The following table summarises the outward shift of the neighbours and maximum shift of a host atom of 9 point defects in crystals that contain antimony, each calculated with PBE+D4 as implemented in CP2K 2026.2.

```
crystal     crystal structure                                             defect  mean outward shift of neighbours (Å)  max. shift of a host atom (Å)
InSb3S6                   R3m          S vacancy (site 2 of 6), cell of 29 atoms                                −0.175                            0.2
Bi3SbSe6                    –  Se vacancy (site 2 of 6), sheet, cell of 19 atoms                                −0.059                            0.1
AlIn3SbN3                Pmm2                Al-on-Sb antisite, cell of 32 atoms                                −0.086                            0.5
BiSb3Te6                   Cm         Sb vacancy (site 2 of 3), cell of 29 atoms                                −0.106                            0.3
AlGaIn2Sb4               P3m1                Sb-on-Ga antisite, cell of 32 atoms                                 0.225                            0.3
LiSbSe2                  R-3m                       Sb vacancy, cell of 27 atoms                                 0.049                            0.1
AlGaInSb3                P3m1                       Al vacancy, cell of 23 atoms                                −0.478                            1.9
AlGa2Sb3                 P3m1         Ga vacancy (site 1 of 2), cell of 23 atoms                                −0.339                            0.4
Al3Ga3Sb5P               P3m1         Al vacancy (site 2 of 3), cell of 35 atoms                                −0.390                            0.5
```

For the 5 crystals that contain aluminium, the mean maximum shift of a host atom comes to 0.7 Å. The other crystals give a mean of 0.2 Å. Looking down the table, one sees that the outward shift of the neighbours mostly runs opposite to the maximum shift of a host atom: crystals with a larger maximum shift of a host atom usually have a smaller outward shift of the neighbours. The trend does not hold for the Al-on-Sb antisite in AlIn3SbN3 and the S vacancy in InSb3S6. Although the Al-on-Sb antisite in AlIn3SbN3 has the larger maximum shift of a host atom of the two (0.5 Å against 0.2 Å), its outward shift of the neighbours is larger than that of the S vacancy in InSb3S6 (−0.086 Å against −0.175 Å). The Sb-on-Ga antisite in AlGaIn2Sb4 and the Se vacancy in Bi3SbSe6 are likewise an exception, since the Sb-on-Ga antisite in AlGaIn2Sb4 has the larger maximum shift of a host atom, 0.3 Å compared with 0.1 Å, but an outward shift of the neighbours that is larger: 0.225 Å compared with −0.059 Å.